### Point defects in crystals that contain germanium: density of states near the Fermi level and defect formation energy

This entry records density of states near the Fermi level and defect formation energy for 6 point defects in crystals that contain germanium. None of the values are measured: each comes from an r2SCAN calculation in VASP.

```json
[
  {"crystal": "Si3Ge", "crystal structure": "R-3m", "defect": "Si-on-Ge antisite, cell of 32 atoms", "DOS within 0.4 eV of the Fermi level (states/eV per atom)": 0.44, "defect formation energy (eV)": 2.947},
  {"crystal": "Si7Ge2SnC6", "crystal structure": "Pm", "defect": "C vacancy (site 5 of 6), cell of 31 atoms", "DOS within 0.4 eV of the Fermi level (states/eV per atom)": 0.10, "defect formation energy (eV)": 2.170},
  {"crystal": "Si2GeSnC2", "crystal structure": "P3m1", "defect": "Si-on-Sn antisite (site 2 of 2), cell of 36 atoms", "DOS within 0.4 eV of the Fermi level (states/eV per atom)": 0.10, "defect formation energy (eV)": -1.480},
  {"crystal": "Ir4SiGe3", "crystal structure": "R3", "defect": "Ge-on-Si antisite, cell of 32 atoms", "DOS within 0.4 eV of the Fermi level (states/eV per atom)": 0.18, "defect formation energy (eV)": 0.745},
  {"crystal": "Ta5Ge3", "crystal structure": "I4/mcm", "defect": "Ta vacancy (11-fold site), cell of 31 atoms", "DOS within 0.4 eV of the Fermi level (states/eV per atom)": 0.32, "defect formation energy (eV)": 2.211},
  {"crystal": "W4Si7Ge", "crystal structure": "Amm2", "defect": "W vacancy (next to 3 Ge and 7 Si), cell of 35 atoms", "DOS within 0.4 eV of the Fermi level (states/eV per atom)": 0.13, "defect formation energy (eV)": 2.709}
]
```

- The highest defect formation energy in the table belongs to the Si-on-Ge antisite in Si3Ge (2.947 eV), and the lowest to the Si-on-Sn antisite in Si2GeSnC2 (-1.480 eV).
- By and large, the density of states near the Fermi level rises with the defect formation energy. Crystals whose defect formation energy is higher tend to have a density of states near the Fermi level that is higher.
- It does not hold for the C vacancy in Si7Ge2SnC6 against the Ge-on-Si antisite in Ir4SiGe3: defect formation energy 2.170 eV against 0.745 eV, but density of states near the Fermi level 0.10 states/eV per atom against 0.18 states/eV per atom, so the density of states near the Fermi level of the C vacancy in Si7Ge2SnC6 is lower.
- Defect formation energy hardly separates the C vacancy in Si7Ge2SnC6 from the Ta vacancy in Ta5Ge3 (2.170 eV and 2.211 eV), whereas density of states near the Fermi level does so clearly (0.10 states/eV per atom and 0.32 states/eV per atom).

All defects are taken as neutral. Defect energies refer to exchange of atoms with the pure elements.